Layer spacing, mean nearest-neighbour distance and interlayer binding energy in sheets that contain tellurium

The table holds calculated layer spacing, mean nearest-neighbour distance and interlayer binding energy. It covers 12 sheets that contain tellurium. The calculations used PET-OMat-S+D3(BJ) in UPET.

```
crystal,form,layer spacing (Å),mean nearest-neighbour distance (Å),binding energy of the two layers (J/m²)
MoTeS,"parallel, Te over a hollow",6.347,2.5151,0.618
Al2TeSe,"parallel, Se over Te",8.917,2.5528,0.180
GaTe,"turned 180°, Te over a hollow",8.166,2.5642,0.302
WTeSe,"turned 180°, Te over W",6.663,2.6065,0.567
ZnSnTe2,"turned 180°, Te over a hollow",8.020,2.7117,0.392
InTe,"parallel, Te over a hollow",8.673,2.8230,0.307
BiAsTeSe2,"parallel, Te over Se",10.491,2.8299,0.216
BiSbTeSe2,"parallel, Se over Te",9.657,2.9045,0.358
Bi2TeSe2,"parallel, Se over Te",9.786,2.9444,0.340
Sb2Te2Se,"turned 180°, Se over Sb",9.906,2.9498,0.385
MnBi2Te4,"turned 180°, Te over Te",14.548,2.9733,0.218
Bi2Te3,"turned 180°, Te over Te",11.262,3.0913,0.195
```

As a rule, the interlayer binding energy is lower where the layer spacing is larger. The rule is not strict. Compare Sb2Te2Se and GaTe. The layer spacing of Sb2Te2Se is larger: 9.906 Å against 8.166 Å. But its interlayer binding energy is higher: 0.385 J/m² against 0.302 J/m². For the 5 crystals that contain bismuth, the interlayer binding energy averages 0.265 J/m². The remaining crystals average 0.393 J/m².